## Results for crystals of space group P2_1/m that contain platinum: lattice parameter a, density and lattice parameter b

This report covers 6 crystals of space group P2_1/m that contain platinum. For each of them I calculated the lattice parameter a, density and lattice parameter b with PBE in Quantum ESPRESSO, and the table gives the values.

```
crystal   a (Å)  density (g/cm³)   b (Å)
Ni2Pt     4.470             13.6  2.6723
PtIrSi2   5.471             12.4  3.5769
NiPtSiGe  5.478             10.1  3.5507
NiPtGe2   5.517             10.8  3.6390
PdPtSi2   5.617              9.8  3.5838
Pt2SiGe   5.733             12.7  3.6686
```

- The lattice parameter b ranges from 2.6723 Å for Ni2Pt to 3.6686 Å for Pt2SiGe.
- Broadly, a crystal with a larger lattice parameter a also has a larger lattice parameter b in these results.
- The trend does not hold for NiPtSiGe and PtIrSi2. Although the lattice parameter a of NiPtSiGe is larger (5.478 Å compared with 5.471 Å), its lattice parameter b of 3.5507 Å is smaller than the 3.5769 Å of PtIrSi2.
- Averaged over the 3 crystals that contain germanium, the lattice parameter b is 3.6194 Å. For the rest it is 3.2777 Å.